Computed with PBEsol (VASP): gap between filled and empty levels and outward shift of the neighbours for 11 oxygen vacancies.

```
crystal	crystal structure	defect	gap between filled and empty levels (eV)	mean outward shift of neighbours (Å)
Si2SnO6	C2	O vacancy (site 2 of 3), cell of 35 atoms	2.86	-0.25
MgZnO2	R3m	O vacancy (next to 1 Mg and 3 Zn), cell of 27 atoms	2.09	-0.14
GeSn3O8	Immm	O vacancy (site 1 of 3), cell of 23 atoms	1.45	-0.16
ZnCdW2O8	P2	O vacancy (site 1 of 4), cell of 23 atoms	1.41	-0.22
MgZn3O4	P3m1	O vacancy (site 7 of 8), cell of 47 atoms	1.14	-0.22
BaSnO3	P4/mmm	O vacancy (site 1 of 2), −3% biaxial strain in the (001) plane, cell of 29 atoms	1.04	-0.17
LaNbO4	C2/c	O vacancy (4-fold site), cell of 23 atoms	0.81	0.04
MgGa3InCdO8	R3m	O vacancy (next to 1 Cd and 3 Ga), cell of 27 atoms	0.60	-0.10
Ag2O3	Fdd2	O vacancy (2-fold site), cell of 29 atoms	0.36	-0.14
Sc4S3O3	R32	O vacancy, cell of 29 atoms	0.19	0.20
Mg3Mn2O5	C2/m	O vacancy (next to 2 Mg and 4 Mn), cell of 29 atoms	0.00	-0.03
```

The O vacancy in Si2SnO6 has the largest gap between filled and empty levels (2.86 eV), the O vacancy in Mg3Mn2O5 the smallest (0.00 eV). The gap between filled and empty levels and the outward shift of the neighbours tend to move in opposite directions: larger gap between filled and empty levels, smaller outward shift of the neighbours. Compare the O vacancy in MgZnO2 and the O vacancy in MgZn3O4: the gap between filled and empty levels of the O vacancy in MgZnO2 is larger (2.09 eV against 1.14 eV), while its outward shift of the neighbours is larger (-0.14 Å against -0.22 Å). For the 3 entries that contain tin, the gap between filled and empty levels averages 1.78 eV. The remaining ones average 0.82 eV.